Here are 8 crystals that contain gold. We calculated their minimum direct gaps with LAK, using VASP. The geometries here were relaxed with PBE first. These calculations used them as they were. One column doesn't come from the calculations: the mean atomic mass. You get that from the formula.

| crystal | mean atomic mass (u) | minimum direct gap (eV) |
|---|---|---|
| Al2CuAuO4 (P-6m2) | 47.3 | 2.628 |
| KZrAuS3 (Cmcm) | 70.6 | 1.033 |
| Cs2InAuCl6 (Pmn2_1) | 79.0 | 1.382 |
| Au2O3 (Fdd2) | 88.4 | 1.513 |
| Au2S3 (Fdd2) | 98.0 | 0.442 |
| KAuBr2 (P-3m1) | 99.0 | 1.573 |
| RbAu2Br3 (Cmcm) | 119.9 | 1.847 |
| CsAu2Br3 (Cmcm) | 127.8 | 1.873 |

For the minimum direct gap, the two ends are Al2CuAuO4 at 2.628 eV and Au2S3 at 0.442 eV. The minimum direct gap doesn't tell you much about the mean atomic mass here. They aren't related in any clear way.